# Calculated mean nearest-neighbour distance and formation energy, crystals that contain palladium

For 10 crystals that contain palladium, the mean nearest-neighbour distance and formation energy were calculated with LDA using GPAW. The results are tabulated below. Mean atomic mass was not a result of the runs. It was worked out from each formula.

```
crystal        structure  mean atomic mass (u)  mean nearest-neighbour distance (Å)  formation energy (eV/atom)
PdSi2           fluorite                  54.2                               2.4782                      -0.282
NiPdSiGe          Pmn2_1                  66.5                               2.3547                      -0.484
AlPd               P2_13                  66.7                               2.5298                      -0.956
Li2Zn4PdPt          R-3m                  72.1                               2.5566                      -0.513
Al2PdSn2           P-3m1                  79.6                               2.6902                      -0.180
NiPd                R-3m                  82.6                               2.5602                       0.087
PdPtS2            I4_122                  91.4                               2.2900                      -0.520
NiPdSn2           Pmn2_1                 100.6                               2.5566                      -0.395
PdPtSi      half-Heusler                 109.9                               2.4384                      -0.711
Pd3Te              Fm-3m                 111.7                               2.7430                      -0.230
```

Crystals with a higher formation energy mostly had a larger mean nearest-neighbour distance as well. One case ran the other way: NiPdSiGe, with the higher formation energy (-0.484 eV/atom against -0.956 eV/atom for AlPd), had a mean nearest-neighbour distance of 2.3547 Å, smaller than the 2.5298 Å of AlPd.